**Computed change in volume per atom and density of states near the Fermi level of niobium-doped crystals that contain palladium**

The values of change in volume per atom and density of states near the Fermi level below were calculated, not measured. They cover 8 niobium-doped crystals that contain palladium and were obtained with PBEsol in the unnamed plane-wave code.

```
crystal,crystal structure,defect,change in volume (%),DOS within 0.4 eV of the Fermi level (states/eV per atom)
ZrPdAs,P-62m,"Nb-doped, cell of 27 atoms",-0.729,0.59
ZrPd7As2,I4/mmm,"Nb-doped, cell of 50 atoms",-0.239,0.46
TaPd3,I4/mmm,"Nb-doped, cell of 36 atoms",0.028,0.40
TiPd3,P6_3/mmc,"Nb-doped, cell of 48 atoms",0.337,0.53
Pd,fcc,"Nb-doped, cell of 27 atoms",0.457,1.39
Ti3Pd5,P4/mmm,"Nb-doped, cell of 32 atoms",0.486,0.80
Ti2Pd,I4/mmm,"Nb-doped, cell of 27 atoms",0.601,0.80
V3Pd,Pm-3n,"Nb-doped, cell of 32 atoms",1.171,1.33
```

For the change in volume per atom, Nb-doped ZrPdAs marks the low end of the table and Nb-doped V3Pd the high end. Where the density of states near the Fermi level is higher, the change in volume per atom is usually larger too. The tendency does not hold for Nb-doped ZrPdAs and Nb-doped TaPd3. Nb-doped ZrPdAs has a higher density of states near the Fermi level (0.59 states/eV per atom vs. 0.40 states/eV per atom). Its change in volume per atom is nonetheless smaller (-0.729 % vs. 0.028 %).